Using PBE as implemented in GPAW with local orbitals, we obtain the band gap and surface energy of 7 films with (10-10) faces, shown in the table.

\begin{tabular}{lrrrr}
\hline
crystal & crystal structure & film & band gap (eV) & surface energy (J/m²) \\
\hline
VP(10-10) & NiAs type & 8.1 Å & 0.000 & 1.57 \\
Cu3Sn(10-10) & P6\_3/mmc & 9.7 Å & 0.000 & 0.96 \\
Ag(10-10) & P6\_3/mmc & 10.2 Å & 0.000 & 0.82 \\
WSiC2(10-10) & P6\_3mc & 5.4 Å & 0.000 & 1.81 \\
HgS(10-10) & wurtzite & 3.7 Å & 1.044 & 0.18 \\
AlN(10-10) & P6\_3/mmc & 5.7 Å & 1.830 & 1.87 \\
In(10-10) & R-3m & 9.3 Å & 0.000 & 0.37 \\
\hline
\end{tabular}

The band gap and the surface energy show no clear relation in this table. The highest surface energy belongs to AlN(10-10), with 1.87 J/m². At the other end, the surface energy of HgS(10-10) is lowest, with 0.18 J/m².